**Calculated density, formation energy and mean nearest-neighbour distance of crystals of space group P4mm that contain carbon**

For 10 crystals of space group P4mm that contain carbon, density, formation energy and mean nearest-neighbour distance were computed. The method was PET-OMat-S, and the program was UPET 0.3.1. The table shows the results. No calculation is needed for the mean atomic mass. The formula gives it.

| crystal | density (g/cm³) | formation energy (eV/atom) | mean atomic mass (u) | mean nearest-neighbour distance (Å) |
|---|---|---|---|---|
| Hf2TaNbCN3 | 12.386 | -1.24 | 86 | 2.1899 |
| TaNbV2CN3 | 8.840 | -0.86 | 54 | 2.1391 |
| Nb2Cr2CN | 7.549 | -0.49 | 53 | 2.0410 |
| CsLuScAsC | 4.666 | -0.42 | 88 | 2.6330 |
| CsLu2AsC | 5.778 | -0.40 | 114 | 2.6764 |
| Mg2Co3Ni3C2 | 6.503 | -0.13 | 43 | 2.0399 |
| Ga2Fe3Co3C | 8.214 | -0.11 | 55 | 2.1762 |
| Mg2Fe3Co3C2 | 6.352 | -0.05 | 42 | 2.0448 |
| Cd2Co3Ni3C2 | 8.798 | 0.05 | 60 | 2.0708 |
| Mn3In2Re3C2 | 11.889 | 0.20 | 98 | 2.1756 |

- CsLu2AsC has the largest mean nearest-neighbour distance in the table, 2.6764 Å. The smallest mean nearest-neighbour distance belongs to Mg2Co3Ni3C2, with 2.0399 Å.
- Crystals with a larger mean nearest-neighbour distance mostly have a higher mean atomic mass as well.
- Hf2TaNbCN3 does not follow this. Its mean nearest-neighbour distance is larger than that of Mn3In2Re3C2, 2.1899 Å against 2.1756 Å. Yet its mean atomic mass is lower: 86 u against 98 u.
- For Hf2TaNbCN3 and Ga2Fe3Co3C, the mean nearest-neighbour distance is close: 2.1899 Å and 2.1762 Å. The mean atomic mass, however, is 86 u for Hf2TaNbCN3 and 55 u for Ga2Fe3Co3C.

Limitation: the calculations do not establish that each crystal can be made. Some are purely hypothetical.